**Calculated densities of states near the Fermi level of crystals of two elements**

We calculated the densities of states near the Fermi level of 17 crystals of two elements using WC as implemented in GPAW, and the results are collected in the following table. Prior to these calculations, all structures were relaxed with PBEsol. The mean atomic mass given in the table follows from the composition alone and does not depend on the calculations.

| crystal | DOS within 0.2 eV of the Fermi level (states/eV per atom) | mean atomic mass (u) |
|---|---|---|
| SiSn (Ama2) | 0.091 | 73 |
| Ge3Pb (P-4m2) | 0.114 | 106 |
| Ag3Au (Cmmm) | 0.274 | 130 |
| Ag3Au (P4/mmm) | 0.281 | 130 |
| ZrAs (P6_3/mmc) | 0.304 | 83 |
| AlSb (Cmcm) | 0.329 | 74 |
| Au3Pd (Cu3Au type) | 0.352 | 174 |
| TiSi2 (Fddd) | 0.364 | 35 |
| TiAl2 (Cmmm) | 0.435 | 34 |
| AuSn3 (I4/mmm) | 0.464 | 138 |
| In2O (Pn-3m) | 0.504 | 82 |
| VSi2 (P6_222) | 0.582 | 36 |
| Co3Ni (P2/m) | 0.829 | 59 |
| AlFe3 (Fm-3m) | 0.899 | 49 |
| Ru2P (P-62m) | 0.924 | 78 |
| PtRu3 (Imm2) | 1.070 | 125 |
| CoRh (CsCl type) | 1.626 | 81 |

The highest density of states near the Fermi level in the table is found for CoRh, at 1.626 states/eV per atom, and the lowest for SiSn, at 0.091 states/eV per atom. No systematic connection between the mean atomic mass and the density of states near the Fermi level is apparent in these data. A similar mean atomic mass, 82 u for In2O and 81 u for CoRh, does not imply a similar density of states near the Fermi level: the values are 0.504 states/eV per atom and 1.626 states/eV per atom.